This table covers 9 crystals that contain thallium. Their volume per atom, maximum atomic spin moment and band gap on the k-point mesh come from PBE+U calculations run in VASP. Gaps under 0.1 eV are given as zero.

```json
[
  {"crystal": "V4Mn3TlO12 (Im-3)", "volume per atom (Å³)": 10.8, "max. spin moment of an atom (μB)": 4.5, "gap on the k-point mesh (eV)": 0.0},
  {"crystal": "LuTlNi6O8 (Pm-3)", "volume per atom (Å³)": 11.3, "max. spin moment of an atom (μB)": 1.5, "gap on the k-point mesh (eV)": 0.0},
  {"crystal": "RbMnTlO4 (P1)", "volume per atom (Å³)": 21.4, "max. spin moment of an atom (μB)": 1.1, "gap on the k-point mesh (eV)": 0.5},
  {"crystal": "CsMnTlO2 (C2/m)", "volume per atom (Å³)": 24.2, "max. spin moment of an atom (μB)": 4.5, "gap on the k-point mesh (eV)": 1.8},
  {"crystal": "Ti2VTl6F18 (P-3m1)", "volume per atom (Å³)": 20.4, "max. spin moment of an atom (μB)": 1.0, "gap on the k-point mesh (eV)": 2.0},
  {"crystal": "Rb2Cr3TlF12 (R-3m)", "volume per atom (Å³)": 17.2, "max. spin moment of an atom (μB)": 2.9, "gap on the k-point mesh (eV)": 2.4},
  {"crystal": "Tl2NiSi2O6 (Fdd2)", "volume per atom (Å³)": 16.1, "max. spin moment of an atom (μB)": 1.8, "gap on the k-point mesh (eV)": 3.1},
  {"crystal": "TlFeNiF6 (C2/c)", "volume per atom (Å³)": 15.8, "max. spin moment of an atom (μB)": 4.4, "gap on the k-point mesh (eV)": 3.4},
  {"crystal": "GaTl2NiF7 (Imma)", "volume per atom (Å³)": 15.7, "max. spin moment of an atom (μB)": 1.9, "gap on the k-point mesh (eV)": 3.5}
]
```

Averaged over the 5 crystals that contain oxygen, the band gap on the k-point mesh is 1.1 eV, against 2.8 eV for the rest. Sorting by the volume per atom leaves the band gap on the k-point mesh without a clear pattern.

Not all of these crystals are necessarily makeable, and calculations like these cannot tell. Some exist only on paper.